Here are the density, electronic permittivity and mean nearest-neighbour distance I calculated for 10 crystals that contain fluorine, using r2SCAN+D4 as implemented in the unnamed plane-wave code.

| crystal | structure | density (g/cm³) | electronic relative permittivity | mean nearest-neighbour distance (Å) |
|---|---|---|---|---|
| NaLi3F4 | Pm-3m | 2.69 | 1.93 | 2.0977 |
| LiF | rock salt | 2.73 | 2.00 | 1.9903 |
| CaF2 | Pnnm | 2.75 | 2.03 | 2.2417 |
| Na3LiF4 | Pm-3m | 2.80 | 1.85 | 2.2402 |
| NaF | rock salt | 2.89 | 1.82 | 2.2931 |
| MgZnF4 | I4_1md | 4.12 | 2.17 | 1.9890 |
| Cs6TeSF2 | Fm-3m | 4.39 | 3.56 | 3.1025 |
| HgH4C3NF2 | P-1 | 4.47 | 3.10 | 1.4298 |
| ZnF2 | P4_2/mnm | 5.00 | 2.42 | 2.0102 |
| CdF2 | fluorite | 6.43 | 2.65 | 2.3278 |

No crystal in the table has an electronic permittivity above that of Cs6TeSF2, which is 3.56, or below that of NaF, which is 1.82. The density follows the electronic permittivity fairly well, in the sense that crystals whose electronic permittivity is higher mostly have a higher density too. Not every pair fits, though. LiF has an electronic permittivity of 2.00 and NaF one of 1.82, so LiF is the one with the higher electronic permittivity, and still its density of 2.73 g/cm³ is lower than the 2.89 g/cm³ of NaF. Among the crystals that contain sodium, of which there are 3, the mean electronic permittivity comes to 1.87. The other crystals have a mean of 2.56.